Calculations with HSE06, carried out in the unnamed plane-wave code, give the gap between filled and empty levels and substitution energy of the 7 molybdenum-doped crystals listed below.

```
crystal   crystal structure                      defect  gap between filled and empty levels (eV)  substitution energy (eV)
Bi2SeO2              I4/mmm  Mo-doped, cell of 25 atoms                                      0.85                       0.4
SrTiO3               I4/mcm  Mo-doped, cell of 40 atoms                                      0.91                       4.4
MgTe               wurtzite  Mo-doped, cell of 48 atoms                                      1.29                       3.9
ZnS             zinc blende  Mo-doped, cell of 32 atoms                                      1.41                       3.5
TiO2                 rutile  Mo-doped, cell of 48 atoms                                      1.47                       4.2
ScV2AgO7                 C2  Mo-doped, cell of 33 atoms                                      1.56                       2.6
YTaO4                  C2/c  Mo-doped, cell of 24 atoms                                      2.05                       3.9
```

Of all the entries, Mo-doped YTaO4 reaches the largest gap between filled and empty levels and Mo-doped Bi2SeO2 the smallest gap between filled and empty levels, at 2.05 eV and 0.85 eV respectively. Here, substitution energy and gap between filled and empty levels vary without any clear connection between them.

Energies of the defects are given for atoms exchanged with the pure elements, and the defects themselves are neutral.